### Films with (100) faces: ionisation energy and surface energy

For 6 films with (100) faces, the table gives the ionisation energy and surface energy calculated with PW91 in SIESTA.

| crystal | crystal structure | film | ionisation energy (eV) | surface energy (J/m²) |
|---|---|---|---|---|
| SnO2(100) | rutile | 9.6 Å | 7.80 | 1.094 |
| MnO2(100) | rutile | 4.5 Å | 6.57 | 0.983 |
| Al2O3(100) | C2/m | 5.8 Å | 7.18 | 0.818 |
| CuSbS2(100) | Pnma | 9.2 Å | 4.60 | 0.391 |
| Na5I2Cl3(100) | C2/m | 6.1 Å | 5.65 | 0.372 |
| MgZnTe2(100) | Pmn2_1 | 4.5 Å | 5.80 | 0.264 |

Of all entries, SnO2(100) has the highest surface energy, at 1.094 J/m², and MgZnTe2(100) the lowest, at 0.264 J/m². Where the ionisation energy is higher, the surface energy tends to be higher too. MgZnTe2(100) and CuSbS2(100) go against this tendency. The ionisation energy of MgZnTe2(100) is higher (5.80 eV against 4.60 eV), but its surface energy is lower (0.264 J/m² against 0.391 J/m²). Surface energy averages 0.965 J/m² among the 3 crystals that contain oxygen and 0.342 J/m² among the others.